## Table: band gaps for crystals of three elements

The following table covers 9 crystals of three elements. The band gaps given there were calculated in GPAW 26.7.0 with HSE06@PBE. Before these calculations, each structure was relaxed with PBEsol. Unlike the other columns, the mean atomic mass needs no calculation. The formula gives it.

```
crystal   structure  band gap (eV)  mean atomic mass (u)
Zn2CdTe3     P6_3mc            1.7                104.33
ZnCdSe2          Cm            1.8                 83.93
NaSbSe2        R-3m            1.2                 75.67
Al4SbAs3         Cm            1.6                 56.81
Na2IF          R-3m            2.7                 47.97
Na3LiS4       P-3m1            2.4                 25.52
Al2GaF9      P4/mmm            7.9                 24.56
Li8SnO6         R-3            5.8                 18.01
CaBe2N2       P-3m1            3.3                 17.22
```

For Al2GaF9 the band gap is 7.9 eV. No crystal in the table goes above that. For NaSbSe2 it is 1.2 eV, and none goes below. The mean atomic mass and the band gap tend to move in opposite directions in this table. A crystal with a higher mean atomic mass will most often have a smaller band gap. A few may break the pattern. Not every pair follows the trend. For Zn2CdTe3 the mean atomic mass is 104.33 u and the band gap is 1.7 eV. For NaSbSe2 they are 75.67 u and 1.2 eV. So Zn2CdTe3 has the higher mean atomic mass, but its band gap is larger.